Point defects in crystals that contain oxygen and their change in volume per atom and distance to the site's neighbours

Here we have 12 point defects in crystals that contain oxygen, and for each of them the change in volume per atom and distance to the site's neighbours as calculated with PET-OMat-S. The calculations were run in UPET 0.3.1.

| crystal | crystal structure | defect | change in volume (%) | mean distance to neighbours (Å) |
|---|---|---|---|---|
| Ba2In2O5 | Ima2 | S-doped, cell of 36 atoms | 3.48 | 2.45 |
| Ba3TiTa2O9 | P-3m1 | Cl-doped, cell of 45 atoms | 2.88 | 2.44 |
| FeAl2O4 | spinel | Bi-doped, cell of 28 atoms | 5.09 | 2.20 |
| MgO | rock salt | N-doped, cell of 32 atoms | 1.43 | 2.12 |
| ZnCdO2 | P3m1 | 5.56% N, −2.4% biaxial strain in the (0001) plane | 0.16 | 2.10 |
| MgCu2O3 | Pmmn | 8.33% N | 0.05 | 2.06 |
| LuBi2ClO4 | P4/mmm | 25% Ti | -3.05 | 1.94 |
| WO3 | ReO3 type | 8.33% N | 0.98 | 1.94 |
| Sr2ZnMoO6 | I4/m | V-doped, cell of 40 atoms | -1.04 | 1.91 |
| Na3CoO3 | I-43m | Zn-doped, cell of 28 atoms | 1.19 | 1.91 |
| MgZnSnO4 | Imma | Ta-doped, cell of 28 atoms | 0.36 | 1.88 |
| AlGaO3 | C2/m | 16.7% Si | -1.90 | 1.67 |

If we compare the distance to the site's neighbours with the change in volume per atom, we find that the two rise together for the most part. MgCu2O3 with 8.33% N does not fit this tendency: its distance to the site's neighbours is larger than that of Zn-doped Na3CoO3 (2.06 Å against 1.91 Å), yet its change in volume per atom is smaller (0.05 % against 1.19 %). Likewise, when we compare LuBi2ClO4 with 25% Ti with Ta-doped MgZnSnO4, LuBi2ClO4 with 25% Ti has the larger distance to the site's neighbours of the two, at 1.94 Å versus 1.88 Å, whereas its change in volume per atom, -3.05 %, is smaller than that of Ta-doped MgZnSnO4, which is 0.36 %.